## Calculated mean nearest-neighbour distance, elastic constant C33 and density of crystals that contain aluminium

Listed here are 8 crystals that contain aluminium together with their mean nearest-neighbour distance, elastic constant C33 and density, each value having been calculated at the PET-OMat-S level in UPET. The calculations say nothing about whether all of these crystals can be prepared, and some of them have so far existed only on paper.

```
crystal      structure  mean nearest-neighbour distance (Å)  C33 (GPa)  density (g/cm³)
Al2Co3Cu3         R-3m                                2.433        317              7.4
NbAl            P4/mmm                                2.836        192              5.9
Sc2AlIn3N6        P31m                                2.038        205              5.2
AlInBN3           P3m1                                1.774        432              5.0
Al3Ga3BiAs5       P3m1                                2.506        113              4.8
Sc3Al2InN6        P31m                                1.993        168              4.0
Al6AsN5           P3m1                                1.950        114              3.4
Al5AsP4            R3m                                2.392        158              2.6
```

The extremes of the elastic constant C33 in this set are AlInBN3, at 432 GPa, and Al3Ga3BiAs5, at 113 GPa, the former being the highest and the latter the lowest. As a rule, those crystals whose density is higher also have an elastic constant C33 that is higher.

An exception is NbAl compared with AlInBN3. Its density is higher: 5.9 g/cm³ versus 5.0 g/cm³. Its elastic constant C33 is lower: 192 GPa versus 432 GPa. Those 3 crystals in the table that contain arsenic average 128 GPa in elastic constant C33, while the others average 263 GPa.